Calculations were carried out with GPAW 26.7.0 at the PBE level for 7 films that contain aluminium. The density of states near the Fermi level, surface energy and work function obtained are listed below.

| crystal | crystal structure | film | DOS within 0.2 eV of the Fermi level (states/eV per atom) | surface energy (J/m²) | work function (eV) |
|---|---|---|---|---|---|
| AlCo(110) | CsCl type | 12.1 Å | 0.537 | 2.1 | 4.872 |
| BeAl2Ni3(010) | Cmmm | 6.0 Å | 0.479 | 1.4 | 4.615 |
| Al3Pd2(0001) | P-3m1 | 5.2 Å | 0.367 | 1.3 | 4.454 |
| Al3Ag(010) | C2/m | 5.9 Å | 0.615 | 0.9 | 4.266 |
| TaAl(010) | Cmmm | 10.5 Å | 0.603 | 2.0 | 4.092 |
| LaAl3Cu(100) | I4mm | 6.5 Å | 0.636 | 1.3 | 3.778 |
| YAlNi(10-10) | P-62m | 12.1 Å | 0.853 | 1.5 | 3.037 |

The density of states near the Fermi level ranges from 0.367 states/eV per atom for Al3Pd2(0001) to 0.853 states/eV per atom for YAlNi(10-10). A tendency is observed for the work function to be smaller where the density of states near the Fermi level is higher. Not every pair fits. For AlCo(110) the density of states near the Fermi level is 0.537 states/eV per atom and the work function is 4.872 eV. For Al3Pd2(0001) they are 0.367 states/eV per atom and 4.454 eV. The work function of AlCo(110) is larger, although its density of states near the Fermi level is higher.